Point defects in crystals that contain hafnium: defect formation energy, outward shift of the neighbours and density of states near the Fermi level

The table lists the defect formation energy, outward shift of the neighbours and density of states near the Fermi level of 8 point defects in crystals that contain hafnium, calculated with PBE in the unnamed plane-wave code.

| crystal | crystal structure | defect | defect formation energy (eV) | mean outward shift of neighbours (Å) | DOS within 0.4 eV of the Fermi level (states/eV per atom) |
|---|---|---|---|---|---|
| HfWCN | P3m1 | C-on-N antisite, cell of 36 atoms | 1.7 | 0.0 | 0.405 |
| Hf2Pd | antifluorite | Pd vacancy, cell of 23 atoms | 2.6 | -0.1 | 1.351 |
| ZrHf3N4 | Imm2 | Hf-on-Zr antisite, cell of 40 atoms | 0.1 | 0.0 | 0.250 |
| CaMgHf2P4 | P4/mmm | Ca vacancy, cell of 31 atoms | 4.2 | -0.1 | 0.387 |
| Hf2W2C3 | R-3m | C-on-Hf antisite, cell of 28 atoms | 1.9 | 0.0 | 0.366 |
| Hf2Nb3WN6 | P3m1 | W vacancy, cell of 47 atoms | -0.9 | 0.1 | 0.315 |
| ZrHfCN | Pmn2_1 | Zr-on-Hf antisite, cell of 32 atoms | 0.0 | 0.0 | 0.330 |
| Zr4HfC2N3 | Cm | Zr vacancy (site 3 of 4), cell of 29 atoms | 4.5 | 0.1 | 0.214 |

The density of states near the Fermi level is highest for the Pd vacancy in Hf2Pd and lowest for the Zr vacancy in Zr4HfC2N3. On the whole, the density of states near the Fermi level and the outward shift of the neighbours move in opposite directions, with a higher density of states near the Fermi level mostly matching a smaller outward shift of the neighbours. The tendency does not hold for the C-on-N antisite in HfWCN and the Ca vacancy in CaMgHf2P4. Although the C-on-N antisite in HfWCN has a higher density of states near the Fermi level, 0.405 states/eV per atom compared with 0.387 states/eV per atom, its outward shift of the neighbours of 0.0 Å is larger than the -0.1 Å of the Ca vacancy in CaMgHf2P4. For the 5 crystals that contain nitrogen, the mean density of states near the Fermi level is 0.303 states/eV per atom. The remaining crystals average 0.701 states/eV per atom. Each defect is neutral. The reported energies correspond to exchange of atoms with the pure elements.